**Results for films with (110) faces: density of states near the Fermi level and net spin moment per atom**

We calculated density of states near the Fermi level and net spin moment per atom for 11 films with (110) faces. All values come from LDA calculations carried out in FLEUR. The geometries of the crystals come from an earlier relaxation with PBE.

| crystal | crystal structure | film | DOS within 0.2 eV of the Fermi level (states/eV per atom) | net moment per atom (μB) |
|---|---|---|---|---|
| MnO(110) | rock salt | 9.4 Å | 0.678 | 2.263 |
| FeCo(110) | CsCl type | 12.1 Å | 0.768 | 2.219 |
| Fe2CoPd(110) | P4/mmm | 5.8 Å | 0.774 | 1.973 |
| MnGa(110) | P4/mmm | 9.6 Å | 0.768 | 1.325 |
| CrAu4(110) | I4/m | 13.9 Å | 0.539 | 0.773 |
| TiCo2Pt(110) | – | 8 Å, Pt at the surface | 1.435 | 0.481 |
| Ti2W3(110) | – | 11 Å, Ti at the surface | 1.359 | 0.000 |
| TiGaCo2(110) | – | 8 Å, Ga at the surface | 0.989 | 0.000 |
| Ti2AlHg(110) | – | 8 Å, Hg at the surface | 1.211 | 0.000 |
| TiCo(110) | – | 8 Å, Ti at the surface | 0.918 | 0.000 |
| TiAlCo2(110) | – | 8 Å, Al at the surface | 0.935 | 0.000 |

The mean net spin moment per atom is 0.080 μB for the 6 crystals that contain titanium and 1.711 μB for all other entries. Crystals with a larger net spin moment per atom tend to have a lower density of states near the Fermi level, though not in every case. The comparison of TiCo2Pt(110) with TiGaCo2(110) runs against the tendency: the net spin moment per atom of TiCo2Pt(110) is larger (0.481 μB against 0.000 μB), whereas its density of states near the Fermi level is higher (1.435 states/eV per atom against 0.989 states/eV per atom).